The table below lists the extinction coefficient at 193 nm and refractive index at 193 nm of 12 crystals that contain oxygen, as calculated with TASK in VASP. Relaxation of the crystal structures had been carried out beforehand with HSE06. The mean atomic mass is included for reference. It is derived from the composition, not calculated.

| crystal | structure | extinction coefficient at 193 nm | refractive index at 193 nm | mean atomic mass (u) |
|---|---|---|---|---|
| MgSiO3 | R-3 | 0.00 | 1.70 | 20.08 |
| Mg5CdO6 | P-6m2 | 0.15 | 1.74 | 27.49 |
| MgSiO3 | Cmcm | 0.00 | 1.76 | 20.08 |
| Ba2SnO4 | I4/mmm | 0.32 | 2.24 | 65.34 |
| BaO | NiAs type | 0.59 | 2.29 | 76.66 |
| PbTiO3 | P4mm | 1.00 | 2.50 | 60.61 |
| LaAlO3 | cubic perovskite | 0.47 | 2.58 | 42.78 |
| Ti2SnPbO6 | I4mm | 1.08 | 2.58 | 51.76 |
| LaYAl2O6 | P4/mmm | 0.44 | 2.60 | 37.78 |
| Ba2TaBiO6 | C2/m | 1.32 | 2.64 | 76.06 |
| YAlO3 | cubic perovskite | 0.36 | 2.69 | 32.78 |
| TiSnO3 | P4mm | 1.11 | 2.74 | 42.91 |

For most pairs of crystals in the table, the one with the higher refractive index at 193 nm also has the higher extinction coefficient at 193 nm. YAlO3 and PbTiO3 illustrate that the relation is not strict: YAlO3 has the higher refractive index at 193 nm of the two (2.69 against 2.50), yet the lower extinction coefficient at 193 nm (0.36 against 1.00). A further exception is LaYAl2O6, whose refractive index at 193 nm is higher than that of BaO (2.60 against 2.29), yet whose extinction coefficient at 193 nm, at 0.44, is lower than the 0.59 found for BaO. LaYAl2O6 and Ba2TaBiO6 have nearly the same refractive index at 193 nm, 2.60 and 2.64, yet differ clearly in extinction coefficient at 193 nm, with 0.44 against 1.32.